**Comparison of maximum shift of a host atom, defect formation energy and maximum gap near the Fermi level across nitrogen vacancies**

The following values of maximum shift of a host atom, defect formation energy and maximum gap near the Fermi level were computed for 16 nitrogen vacancies. All calculations were performed with PBEsol in VASP 6.6.1.

| crystal | crystal structure | defect | max. shift of a host atom (Å) | defect formation energy (eV) | max. gap near the Fermi level (eV) |
|---|---|---|---|---|---|
| ScInN2 | P4/nmm | N vacancy (next to 1 In and 5 Sc), cell of 31 atoms | 0.3 | 3.202 | 0.248 |
| Sc7AlN8 | P2/m | N vacancy (site 1 of 4), cell of 31 atoms | 0.1 | 3.718 | 0.265 |
| Si3Ge3N8 | R3 | N vacancy (next to 3 Ge), cell of 27 atoms | 0.1 | 2.670 | 1.552 |
| YSc2AlN4 | R3m | N vacancy (next to 3 Sc and 3 Y), cell of 31 atoms | 0.1 | 3.854 | 0.297 |
| Al2Ga3InN6 | Cm | N vacancy (next to 2 Al and 2 Ga), cell of 35 atoms | 0.2 | 4.514 | 1.827 |
| AlIn2N3 | P3m1 | N vacancy (next to 3 Al and 1 In), cell of 23 atoms | 0.3 | 3.444 | 0.935 |
| Sc3Al2N5 | R-3m | N vacancy (site 1 of 3), cell of 39 atoms | 0.1 | 3.443 | 0.274 |
| Zr3Si3N8 | R3 | N vacancy (next to 1 Si), cell of 27 atoms | 0.5 | 3.285 | 1.394 |
| ScGaN2 | R-3m | N vacancy, cell of 27 atoms | 0.1 | 3.362 | 0.742 |
| Al5GaN6 | P3m1 | N vacancy (site 1 of 6), cell of 47 atoms | 0.0 | 5.572 | 2.131 |
| Sc3AlN4 | C2/m | N vacancy (next to 1 Al and 5 Sc), cell of 31 atoms | 0.1 | 3.521 | 0.518 |
| Al4InN5 | R3m | N vacancy (site 1 of 5), cell of 39 atoms | 0.2 | 1.455 | 1.788 |
| AlGa3In4N8 | P-4 | N vacancy (next to 1 Al, 2 Ga and 1 In), cell of 31 atoms | 0.3 | 3.030 | 1.154 |
| Al5In3N8 | P3m1 | N vacancy (site 1 of 8), cell of 47 atoms | 0.3 | 4.164 | 0.516 |
| Sc4Al3GaN8 | Pm | N vacancy (next to 2 Ga and 4 Sc), cell of 31 atoms | 0.1 | 3.423 | 0.439 |
| Ga5InN6 | Cm | N vacancy (site 2 of 6), cell of 35 atoms | 0.1 | 3.829 | 1.637 |

If the crystals are sorted by defect formation energy, the values of maximum gap near the Fermi level show no recognisable trend. If the crystals that contain scandium are taken separately, 7 in number, their mean maximum gap near the Fermi level is found to be 0.398 eV, compared with 1.437 eV for the remainder. If the N vacancy in YSc2AlN4 is compared with the N vacancy in Ga5InN6, the values of defect formation energy, 3.854 eV and 3.829 eV, are seen to be close, while those of maximum gap near the Fermi level, 0.297 eV and 1.637 eV, are not.

The defects are neutral, and their energies are given for atoms exchanged with the pure elements.